Volume per atom, density and maximum zone-centre phonon frequency without LO shift of crystals that contain hafnium

The table below lists the volume per atom, density and maximum zone-centre phonon frequency without LO shift of 11 crystals that contain hafnium, all calculated with PET-MAD-S 1.6 in UPET.

```
crystal            volume per atom (Å³)  density (g/cm³)  max. phonon at Γ, no LO shift (cm⁻¹)
SrHfCl2 (P-3m1)                  21.386             6.54                                 189.6
Zr2HfN3 (P-3m1)                  12.004             9.29                                 501.2
Hf2NbMoN4 (P-6m2)                10.834            11.53                                 668.9
Hf3SiSe8 (C2/m)                  24.075             6.87                                 303.7
HfTiSi2Ge2 (F222)                15.943             7.43                                 356.5
Hf3Ta2NbC6 (C2/m)                11.724            12.54                                 668.4
ZrHf2VSi4 (Pmm2)                 16.706             7.60                                 381.7
Zr6HfCN6 (Cm)                    12.220             7.98                                 570.1
Zr3Hf3CN5 (Cm)                   11.940            10.33                                 667.1
HfSiO4 (F-43m)                   22.895             3.27                                1064.8
Hf2TiC3 (P-3m1)                  11.754            10.38                                 680.2
```

The density is highest for Hf3Ta2NbC6, at 12.54 g/cm³, and lowest for HfSiO4, at 3.27 g/cm³. There is a general tendency in the table for the density to decrease as the volume per atom increases.

Not every pair follows the trend. Compare Hf3SiSe8 and SrHfCl2: the volume per atom is 24.075 Å³ for Hf3SiSe8 and 21.386 Å³ for SrHfCl2, while the density is 6.87 g/cm³ and 6.54 g/cm³, so here the density is higher for the crystal whose volume per atom is larger. For Hf3SiSe8, the larger volume per atom is outweighed by heavier atoms, with a mean atomic mass of 100 u against 84 u for SrHfCl2. Dividing mass by volume per atom then gives Hf3SiSe8 the higher density.